This table covers 13 crystals that contain oxygen. For each crystal it gives the maximum atomic spin moment and volume per atom. The values come from calculations with r2SCAN, run in VASP 6.6.1.

<table>
<tr><th>crystal</th><th>structure</th><th>max. spin moment of an atom (μB)</th><th>volume per atom (Å³)</th></tr>
<tr><td>LaGdO3</td><td>P3m1</td><td>6.8</td><td>15.3</td></tr>
<tr><td>La2ScFeO6</td><td>R-3</td><td>4.1</td><td>12.7</td></tr>
<tr><td>LaFeBi2O6</td><td>R3</td><td>4.1</td><td>15.0</td></tr>
<tr><td>BaFe2P2O8</td><td>P-1</td><td>3.6</td><td>12.3</td></tr>
<tr><td>MnO2</td><td>Fd-3m</td><td>2.9</td><td>10.8</td></tr>
<tr><td>Ti2NbVO8</td><td>C222</td><td>1.7</td><td>11.8</td></tr>
<tr><td>HfTiNi2O6</td><td>R3</td><td>1.7</td><td>10.6</td></tr>
<tr><td>ZrRuPb2O6</td><td>P4/mmm</td><td>1.6</td><td>13.5</td></tr>
<tr><td>TiTaV2O8</td><td>Pm</td><td>1.5</td><td>10.6</td></tr>
<tr><td>CrWO6</td><td>P4/mmm</td><td>1.1</td><td>12.9</td></tr>
<tr><td>NbRuO4</td><td>Cmmm</td><td>1.0</td><td>11.2</td></tr>
<tr><td>CeVO4</td><td>I4_1/amd</td><td>0.8</td><td>14.4</td></tr>
<tr><td>LaSc2TiO6</td><td>R3</td><td>0.8</td><td>12.6</td></tr>
</table>

La2ScFeO6 and LaSc2TiO6 have nearly the same volume per atom, 12.7 Å³ and 12.6 Å³. Their maximum atomic spin moment differs clearly, with 4.1 μB against 0.8 μB. In this table, the volume per atom and the maximum atomic spin moment show no clear relation. The mean maximum atomic spin moment is 3.9 μB for the 4 crystals that contain lanthanum. It is 1.8 μB for all other crystals.